**Table of crystals that contain copper with densities of states near the Fermi level**

The table holds 6 crystals that contain copper. It lists their densities of states near the Fermi level. FLEUR was used to compute these with LDA (VWN). All structures had been relaxed with r2SCAN+D3(BJ) before this step. The mean atomic mass does not come from the calculations. The formula fixes it.

```
crystal  structure  mean atomic mass (u)  DOS within 0.2 eV of the Fermi level (states/eV per atom)
CuO2        rutile                 31.85                                                       0.93
CuO2          R-3m                 31.85                                                       0.91
CuSn3O4       P4mm                 60.46                                                       0.21
CuO2      I4_1/amd                 31.85                                                       0.97
CuTe          Pmmn                 95.57                                                       0.40
CuO2          Cmcm                 31.85                                                       0.96
```

The mean atomic mass mostly falls as the density of states near the Fermi level grows. A few crystals may break this pattern. CuTe and CuSn3O4 go against this tendency. CuTe has the higher density of states near the Fermi level, 0.40 states/eV per atom against 0.21 states/eV per atom. Yet its mean atomic mass is higher, 95.57 u against 60.46 u. CuO2 (I4_1/amd) has the highest density of states near the Fermi level in the table, at 0.97 states/eV per atom. CuSn3O4 has the lowest, at 0.21 states/eV per atom.